**Elemental crystals, calculated Poisson's ratio, Debye temperature, Young's modulus and density**

The Poisson's ratio, Debye temperature, Young's modulus and density below were calculated for 6 elemental crystals with PBE, using CP2K 2026.2.

| crystal | Poisson's ratio | elastic Debye temperature (K) | Young's modulus (GPa) | density (g/cm³) |
|---|---|---|---|---|
| Os (hcp) | 0.233 | 475.6 | 669.60 | 22.225 |
| Hf (P6/mmm) | 0.253 | 256.3 | 158.41 | 13.274 |
| Sc (P6/mmm) | 0.284 | 342.2 | 70.14 | 3.046 |
| Tc (hcp) | 0.299 | 477.6 | 356.40 | 11.112 |
| Sc (fcc) | 0.319 | 306.2 | 57.02 | 3.020 |
| Zr (fcc) | 0.336 | 264.0 | 88.44 | 6.527 |

- The density is mostly higher where the Young's modulus is higher.
- Tc and Hf break the pattern. The Young's modulus of Tc is higher (356.40 GPa against 158.41 GPa), but its density is lower (11.112 g/cm³ against 13.274 g/cm³).
- The highest density belongs to Os (22.225 g/cm³), the lowest to Sc (fcc) (3.020 g/cm³).